Calculated density and transverse speed of sound of crystals of two elements

Table 1 gives calculated values of density and transverse speed of sound for 6 crystals of two elements. The calculations used MEAM and were run in LAMMPS.

```json
[
  {"crystal": "MnCo3 (Cmmm)", "density (g/cm³)": 8.55, "transverse speed of sound (km/s)": 2.467},
  {"crystal": "Ni3Pd (Pmmn)", "density (g/cm³)": 9.71, "transverse speed of sound (km/s)": 2.793},
  {"crystal": "Ni3Pd (Cu3Au type)", "density (g/cm³)": 9.69, "transverse speed of sound (km/s)": 2.846},
  {"crystal": "Co2Cu (I4/mmm)", "density (g/cm³)": 8.78, "transverse speed of sound (km/s)": 2.917},
  {"crystal": "AlNi (CsCl type)", "density (g/cm³)": 5.97, "transverse speed of sound (km/s)": 3.480},
  {"crystal": "Si5C3 (P-43m)", "density (g/cm³)": 2.86, "transverse speed of sound (km/s)": 5.468}
]
```

- Of the crystals listed, Ni3Pd (Pmmn) has the highest density, at 9.71 g/cm³. The lowest density belongs to Si5C3, at 2.86 g/cm³.
- In most cases, a higher density goes with a lower transverse speed of sound.
- Ni3Pd (Cu3Au type) runs against this tendency when compared with MnCo3. Its density is higher, with 9.69 g/cm³ as opposed to 8.55 g/cm³. Its transverse speed of sound, however, is higher, with 2.846 km/s as opposed to 2.467 km/s.